## Volume per atom, band gap and effective hole mass of crystals of space group Cc

The following table brings together 11 crystals of space group Cc, with volume per atom, band gap and effective hole mass for each, as calculated with r2SCAN in the program VASP 6.6.1.

```
crystal    volume per atom (Å³)  band gap (eV)  hole mass (mₑ)
Al3GaSb4                  29.40          1.113             0.2
Al3Sb2As                  27.14          1.496             0.2
AlGaS3                    21.87          2.776             1.4
Ga2Te2Se                  30.08          1.593             0.4
CdAgAsS3                  22.56          1.938             1.1
GaIn2AsP2                 24.58          0.969             0.2
GaAl3As4                  22.85          1.791             0.2
LiPSe2                    21.83          1.124             0.6
AlAuSeS                   23.11          1.881             0.4
AlGaInSb3                 31.05          0.754             0.1
AlAgSeS                   22.78          2.113             0.6
```

In most cases, the crystals with the larger volume per atom turn out to be the ones with the smaller effective hole mass. The trend does not always hold. Ga2Te2Se has a larger volume per atom than GaIn2AsP2 (30.08 Å³ against 24.58 Å³), yet its effective hole mass is larger: 0.4 mₑ compared with 0.2 mₑ.